The table below gives the Poisson's ratio, transverse speed of sound and volume per atom of 6 crystals of space group I4/mmm that contain indium. All values come from PBEsol calculations carried out in the unnamed code.

```
crystal,Poisson's ratio,transverse speed of sound (km/s),volume per atom (Å³)
YSc2InN4,0.235,4.6,12.4
V2In,0.243,3.4,15.5
Nb8In,0.389,2.2,17.9
YSc2InP4,0.272,3.4,20.0
YSc2InAs4,0.284,2.7,21.8
In,0.451,0.8,25.5
```

- Among these crystals, In has the largest volume per atom, 25.5 Å³, and YSc2InN4 the smallest, 12.4 Å³.
- The Poisson's ratio and the volume per atom largely move together: where the Poisson's ratio is higher, the volume per atom is usually larger too.
- One exception concerns Nb8In and YSc2InP4: Nb8In has the higher Poisson's ratio, 0.389 compared with 0.272, but its volume per atom, 17.9 Å³, is smaller than the 20.0 Å³ of YSc2InP4.
- The series YSc2InN4 12.4 Å³, YSc2InP4 20.0 Å³, YSc2InAs4 21.8 Å³ changes only one element, moving down its group, and the volume per atom grows at each step.

The calculations say nothing about whether all of these crystals can be made. Some of them are purely hypothetical.